**Density of states near the Fermi level, formation energy and density for a set of crystals that contain palladium**

We calculate the density of states near the Fermi level, formation energy and density of 15 crystals that contain palladium. We use r2SCAN+rVV10 and run the calculations in the unnamed code. The table below shows the results.

| crystal | structure | DOS within 0.2 eV of the Fermi level (states/eV per atom) | formation energy (eV/atom) | density (g/cm³) |
|---|---|---|---|---|
| TaNbPdSe6 | Cm | 0.1 | -0.799 | 7.1 |
| SrPdS2O | Cmcm | 0.4 | -1.208 | 5.0 |
| AgPd2Sn | Heusler | 0.4 | -0.409 | 11.1 |
| TiPdSi | P-62m | 0.5 | -0.852 | 6.9 |
| Ni2Pd4Si3 | Amm2 | 0.2 | -0.640 | 9.0 |
| CuAgPdSn | Pmmm | 0.3 | -0.140 | 10.3 |
| Pd3PtSi3Ge | Pm | 0.3 | -0.530 | 9.2 |
| CoPdO2 | R-3m | 0.1 | -1.122 | 8.1 |
| Co3PdSi4 | R3 | 0.4 | -0.405 | 7.3 |
| ZrPdSi | P-62m | 0.4 | -1.013 | 7.6 |
| TiPdMoS6 | Cm | 0.2 | -0.882 | 4.4 |
| NiPdGe | P4/nmm | 0.2 | -0.455 | 9.9 |
| Pd5PtC2 | C2 | 0.4 | 0.157 | 11.9 |
| SrPdGe3 | I4mm | 0.4 | -0.582 | 6.7 |
| ZnPd5Se | P4/mmm | 0.3 | -0.349 | 10.4 |

As a rule, a higher formation energy comes with a higher density. The rule is a tendency, not a law. CoPdO2 has a formation energy of -1.122 eV/atom and a density of 8.1 g/cm³. SrPdGe3 has a higher formation energy, -0.582 eV/atom. Its density, 6.7 g/cm³, is nonetheless lower. This pair goes against the trend.

AgPd2Sn and Co3PdSi4 have nearly the same formation energy, -0.409 eV/atom and -0.405 eV/atom. Their density differs clearly: 11.1 g/cm³ against 7.3 g/cm³. Pd5PtC2 has the highest density in the table, at 11.9 g/cm³. TiPdMoS6 has the lowest, at 4.4 g/cm³.